### Memo on lattice parameter a and density of crystals of space group I-4m2 that contain phosphorus

I ran PBE+D3 calculations in CP2K for 11 crystals of space group I-4m2 that contain phosphorus and collected their lattice parameter a and density in the table below. The column with the mean atomic mass comes from the formula alone.

| crystal | mean atomic mass (u) | a (Å) | density (g/cm³) |
|---|---|---|---|
| Al2GaP2N | 33.27 | 3.64 | 3.4 |
| Al2GaAs2P | 50.75 | 3.99 | 3.8 |
| Al2InP2N | 40.79 | 3.74 | 3.8 |
| AlIn2AsP2 | 65.58 | 4.13 | 4.4 |
| GaIn2P3 | 65.38 | 4.08 | 4.5 |
| GaIn2AsP2 | 72.71 | 4.13 | 4.8 |
| AlGa2As2P | 57.87 | 3.99 | 4.3 |
| Al3Ga4As6P | 60.02 | 4.02 | 4.3 |
| Al2SbP2N | 41.95 | 3.68 | 3.8 |
| Ga3As2P | 65.00 | 3.99 | 4.8 |
| Ga4InP5 | 54.86 | 3.94 | 4.2 |

- In general, a higher density goes with a higher mean atomic mass in this set, with some exceptions.
- I find that Ga3As2P and AlIn2AsP2 break the tendency. Ga3As2P has the higher density (4.8 g/cm³ to 4.4 g/cm³), while its mean atomic mass, 65.00 u, is lower than that of AlIn2AsP2, 65.58 u.
- The atoms of AlIn2AsP2 are heavier than those of Ga3As2P, yet AlIn2AsP2 is less dense. Each atom takes up more room (25.0 Å³ against 22.5 Å³), and that explains it.